Minimum direct gap and effective electron mass of crystals of space group Pmn2_1, calculated values

I computed the minimum direct gap and effective electron mass for 8 crystals of space group Pmn2_1 with PBEsol, using GPAW, and collect the results in the following table. All structures were first relaxed with PBE, and I used them as they were. I obtained the mean atomic mass from the formula of each crystal, not from the calculations.

```
crystal	minimum direct gap (eV)	electron mass (mₑ)	mean atomic mass (u)
PbSO4	3.910	0.8	50.54
Li3PO4	5.900	0.6	14.47
CaSO4	5.836	0.5	22.69
CdSO4	3.011	0.4	34.74
HgSO4	1.442	0.4	49.44
In2SeS	1.401	0.3	85.17
InHO2	1.682	0.2	36.96
Cd2SeS	0.526	0.1	83.96
```

Among these crystals, the minimum direct gap of Li3PO4 is largest, at 5.900 eV, while that of Cd2SeS is smallest, at 0.526 eV. In most cases, the crystal with the larger effective electron mass also has the larger minimum direct gap. Not every pair follows this. For PbSO4 the effective electron mass is 0.8 mₑ and for Li3PO4 it is 0.6 mₑ, so PbSO4 has the larger effective electron mass, yet the minimum direct gap of PbSO4, 3.910 eV, is smaller than that of Li3PO4, 5.900 eV.